**Calculated density of states near the Fermi level and work function for films that contain copper**

This table covers 7 films that contain copper. It shows density of states near the Fermi level and work function. These were computed with revPBE, using SIESTA 5.4.2. Geometry: relaxed with PBEsol before the calculations shown here.

\begin{tabular}{lrrrr}
\hline
crystal & crystal structure & film & DOS within 0.2 eV of the Fermi level (states/eV per atom) & work function (eV) \\
\hline
CoCuPt2(110) & Pmmm & 4.3 Å & 1.06 & 5.03 \\
CoCu2(110) & I4/mmm & 6.9 Å & 0.82 & 4.25 \\
Ca2CuO3(010) & Immm & 3.8 Å & 0.62 & 3.50 \\
Al2CuIr(10-10) & P6\_3mc & 7.2 Å & 0.49 & 3.82 \\
AlCu(10-10) & R-3m & 4.8 Å & 0.46 & 4.14 \\
Al4CuRh(100) & I422 & 9.0 Å & 0.38 & 4.07 \\
MgCu3(11-20) & R-3m & 4.1 Å & 0.32 & 3.17 \\
\hline
\end{tabular}

There is a tendency here. A higher density of states near the Fermi level mostly means a larger work function. Compare Ca2CuO3(010) with AlCu(10-10). Ca2CuO3(010) has the higher density of states near the Fermi level: 0.62 states/eV per atom against 0.46 states/eV per atom. Its work function is smaller, though: 3.50 eV against 4.14 eV. The largest work function in the table belongs to CoCuPt2(110). The smallest belongs to MgCu3(11-20).